**Mean nearest-neighbour distance and band gap of crystals of space group P2/c that contain germanium**

For 8 crystals of space group P2/c that contain germanium, mean nearest-neighbour distance and band gap were calculated with PBE in VASP and are tabulated below.

| crystal | mean nearest-neighbour distance (Å) | band gap (eV) |
|---|---|---|
| HfGeO4 | 1.931 | 3.335 |
| ZrGeO4 | 1.932 | 3.310 |
| SiGeO4 | 1.802 | 2.908 |
| WGeO4 | 1.877 | 2.124 |
| SiGe | 2.539 | 0.000 |
| SiGeSn2 | 2.596 | 0.000 |
| GeSn | 2.781 | 0.000 |
| LaSiGe | 2.700 | 0.000 |

Mean nearest-neighbour distance and band gap tend to move in opposite directions across the table. HfGeO4 and SiGeO4 run against this trend. The mean nearest-neighbour distance of HfGeO4 is larger (1.931 Å against 1.802 Å), but its band gap is larger (3.335 eV against 2.908 eV). Crystals that contain oxygen (4 in total) average 2.919 eV in band gap, the others 0.000 eV. Measured band gaps are usually larger than those calculated with PBE.